Data for crystals that contain tin: volume per atom, band gap and density

Calculations with SCAN+rVV10 in VASP 6.6.1 were performed for 9 crystals that contain tin, and the resulting volume per atom, band gap and density are collected in the table below.

```json
[
  {"crystal": "SnS (Cmcm)", "volume per atom (Å³)": 23.8, "band gap (eV)": 0.5, "density (g/cm³)": 5.26},
  {"crystal": "BeSnP2 (I-42d)", "volume per atom (Å³)": 19.7, "band gap (eV)": 1.1, "density (g/cm³)": 4.00},
  {"crystal": "Sn4TeS7 (P3m1)", "volume per atom (Å³)": 24.5, "band gap (eV)": 1.0, "density (g/cm³)": 4.67},
  {"crystal": "SiGe2Sn (Pmm2)", "volume per atom (Å³)": 24.6, "band gap (eV)": 0.0, "density (g/cm³)": 4.94},
  {"crystal": "CsSnBr3 (Pnma)", "volume per atom (Å³)": 35.9, "band gap (eV)": 2.7, "density (g/cm³)": 4.54},
  {"crystal": "SnF3 (Fm-3m)", "volume per atom (Å³)": 20.4, "band gap (eV)": 3.3, "density (g/cm³)": 3.58},
  {"crystal": "CdAg2SnTe4 (I-42m)", "volume per atom (Å³)": 32.9, "band gap (eV)": 0.0, "density (g/cm³)": 6.03},
  {"crystal": "ZrSn3Se8 (P-3m1)", "volume per atom (Å³)": 26.4, "band gap (eV)": 0.4, "density (g/cm³)": 5.65},
  {"crystal": "CoSn2 (I4/mcm)", "volume per atom (Å³)": 17.7, "band gap (eV)": 0.0, "density (g/cm³)": 9.24}
]
```

A higher density tends to go with a smaller band gap in this table. This does not hold for ZrSn3Se8 and SiGe2Sn. The density of ZrSn3Se8 is higher (5.65 g/cm³ against 4.94 g/cm³), but its band gap is larger (0.4 eV against 0.0 eV).